Crystals with the Heusler structure that contain iron compared by elastic constant C11 and density of states near the Fermi level

For 9 crystals with the Heusler structure that contain iron we calculated the elastic constant C11 and density of states near the Fermi level with PBEsol, running GPAW 26.7.0, and the results are summarised below.

| crystal | C11 (GPa) | DOS within 0.2 eV of the Fermi level (states/eV per atom) |
|---|---|---|
| FeCoPt2 | 131 | 1.45 |
| VFe2Sn | 205 | 1.07 |
| Mn2FeCo | 309 | 0.99 |
| Fe2CoRh | 275 | 0.90 |
| AlFe2Mo | 286 | 0.89 |
| TaFe2W | 322 | 0.88 |
| AlFe2W | 294 | 0.81 |
| Fe2ReSi | 307 | 0.77 |
| VAlFe2 | 437 | 0.12 |

Crystals with a higher elastic constant C11 tend to have a lower density of states near the Fermi level. One exception is Mn2FeCo, whose elastic constant C11 of 309 GPa is higher than the 286 GPa of AlFe2Mo, whilst its density of states near the Fermi level, 0.99 states/eV per atom, is higher than 0.89 states/eV per atom. Of these crystals, FeCoPt2 has the highest density of states near the Fermi level, at 1.45 states/eV per atom, whilst VAlFe2 has the lowest density of states near the Fermi level, at 0.12 states/eV per atom.